### Crystals that contain aluminium, calculated Young's modulus, elastic constant C11 and longitudinal speed of sound

All values in this table were calculated with SevenNet-0+D3(BJ), using SevenNet. It covers the Young's modulus, elastic constant C11 and longitudinal speed of sound of 13 crystals that contain aluminium.

```
crystal,Young's modulus (GPa),C11 (GPa),longitudinal speed of sound (km/s)
Sc4AlN5 (R-3m),301.4,385.7,9.51
ZrAl2PbO6 (P4/mmm),268.2,332.2,6.95
ScAlInN3 (P3m1),222.6,305.3,7.18
AlIn3O6 (R3),175.2,288.7,6.21
YSc3Al4In4N12 (P3m1),203.8,279.8,6.88
Y3ScAl4In4N12 (P3m1),193.1,267.5,6.65
Al2AsP (P-4m2),86.3,134.2,6.50
AlGa4As5 (R3m),73.0,107.7,4.57
Al2SbAs (P-4m2),59.2,94.3,4.76
AlGaSbAs (P3m1),52.5,85.9,4.16
AlHgAsSe (R3m),49.6,79.5,3.63
AlGaIn2Sb4 (R3m),34.3,60.9,3.41
SrLi3AlTe4 (P-43m),27.2,44.2,3.19
```

The longitudinal speed of sound ranged from 3.19 km/s for SrLi3AlTe4 to 9.51 km/s for Sc4AlN5. As a rule, where the Young's modulus was higher, the longitudinal speed of sound was higher too. ZrAl2PbO6 and ScAlInN3 went against this trend. ZrAl2PbO6 had the higher Young's modulus of the two (268.2 GPa against 222.6 GPa), yet its longitudinal speed of sound was lower: 6.95 km/s against 7.18 km/s. Of the entries, 4 contain scandium. Their mean longitudinal speed of sound was 7.55 km/s, against 4.82 km/s for the others.